### Density, volume per atom, maximum atomic spin moment and formation energy in a set of crystals that contain iron

Listed below are 11 crystals that contain iron together with their density, volume per atom, maximum atomic spin moment and formation energy, as obtained from calculations with PBE in VASP.

```
crystal               density (g/cm³)  volume per atom (Å³)  max. spin moment of an atom (μB)  formation energy (eV/atom)
MnFe2 (Fmmm)                     8.24                 11.20                               2.1                        0.06
MnFeCoNi2 (Pm)                   8.24                 11.57                               3.1                        0.04
MnFe4Co2Pt (P4/mmm)             10.03                 12.24                               2.7                       -0.01
FeNi4Pd2Pt (P4mm)               11.29                 12.84                               3.0                       -0.05
AlGaFe4Co6 (I4/mmm)              8.01                 11.63                               2.8                       -0.19
NdFe2Sb2 (I4/mmm)                7.66                 21.65                               3.3                       -0.28
MnFePt6 (P4/mmm)                17.68                 15.05                               3.8                       -0.28
Fe4B3 (C2/c)                     7.10                  8.55                               1.9                       -0.32
Lu2Ga8Fe (P4/mmm)                8.23                 17.67                               0.9                       -0.41
FeRuO3 (R3m)                     5.30                 12.85                               3.3                       -0.53
Ba4Nb2AlFeO12 (Amm2)             6.22                 13.48                               3.9                       -2.72
```

The crystals MnFe2 and Ba4Nb2AlFeO12 mark the two ends of the range in formation energy, with 0.06 eV/atom and -2.72 eV/atom, respectively. Ordering the crystals by formation energy shows that the density mostly follows. Those with a higher formation energy usually have a higher density. The trend does not hold for all pairs. The formation energy of MnFe2 is higher than that of MnFePt6 (0.06 eV/atom against -0.28 eV/atom), but its density is lower (8.24 g/cm³ against 17.68 g/cm³). Another case of this kind concerns MnFeCoNi2 and FeNi4Pd2Pt. The formation energy of MnFeCoNi2, at 0.04 eV/atom, is higher than the -0.05 eV/atom found for FeNi4Pd2Pt. Nevertheless, its density is lower, with 8.24 g/cm³ compared with 11.29 g/cm³.